The following table covers 11 crystals of space group P6_3mc. Their volumes per atom are not measured values but results of SevenNet-l3i5 calculations that I carried out with SevenNet 0.13.0. The mean atomic mass in the table is not a result of the calculations but follows from the chemical formula.

| crystal | mean atomic mass (u) | volume per atom (Å³) |
|---|---|---|
| MgHgSe2 | 95.71 | 29.052 |
| CeAgSn | 122.23 | 25.558 |
| MgO | 20.15 | 12.300 |
| AlSbO4 | 35.46 | 23.940 |
| Sc2BN3 | 23.79 | 11.784 |
| Ga2InAs3 | 79.84 | 25.814 |
| HfNbAlC | 77.60 | 15.677 |
| WC | 97.93 | 12.585 |
| LaAuSn | 151.53 | 26.649 |
| Al2GaN3 | 27.62 | 10.984 |
| MgS | 28.18 | 23.142 |

A larger volume per atom usually goes together with a higher mean atomic mass in this table. AlSbO4 does not fit this tendency: its volume per atom is larger than that of WC (23.940 Å³ against 12.585 Å³), yet its mean atomic mass is lower (35.46 u against 97.93 u).